### Point defects in crystals that contain boron and their maximum shift of a host atom and outward shift of the neighbours

We calculated the maximum shift of a host atom and outward shift of the neighbours of 8 point defects in crystals that contain boron with r2SCAN in VASP. The results are collected in the table below.

```
crystal    crystal structure                                               defect  max. shift of a host atom (Å)  mean outward shift of neighbours (Å)
Ru2B3               P6_3/mmc     Ru-on-B antisite (6-fold site), cell of 40 atoms                          0.179                                   0.2
B2SbAs                   R3m  B vacancy (next to 1 As and 3 Sb), cell of 31 atoms                          0.075                                  -0.1
CdSnB4                  Pmmm                  Sn-on-Cd antisite, cell of 24 atoms                          0.034                                   0.0
GaBAsP                  P3m1                   As-on-B antisite, cell of 36 atoms                          0.426                                   0.4
SiB3                    Imma           Si vacancy (site 2 of 2), cell of 31 atoms                          0.277                                   0.2
BP                  wurtzite                    P-on-B antisite, cell of 36 atoms                          0.220                                   0.2
Al3BAs2P2               P3m1   As-on-Al antisite (next to 4 As), cell of 32 atoms                          0.124                                   0.1
AlPd6BBi                 P-6           Pd vacancy (8-fold site), cell of 26 atoms                          0.115                                  -0.1
```

As a rule of thumb for this table, the larger the maximum shift of a host atom, the larger the outward shift of the neighbours. Not every pair of crystals follows it. The tendency does not hold for the Pd vacancy in AlPd6BBi and the Sn-on-Cd antisite in CdSnB4. For the Pd vacancy in AlPd6BBi, the maximum shift of a host atom is 0.115 Å and the outward shift of the neighbours is -0.1 Å. For the Sn-on-Cd antisite in CdSnB4, they are 0.034 Å and 0.0 Å. So the Pd vacancy in AlPd6BBi has the larger maximum shift of a host atom but the smaller outward shift of the neighbours. If we take the 3 crystals that contain phosphorus, their average outward shift of the neighbours is 0.2 Å. The remaining crystals average 0.0 Å.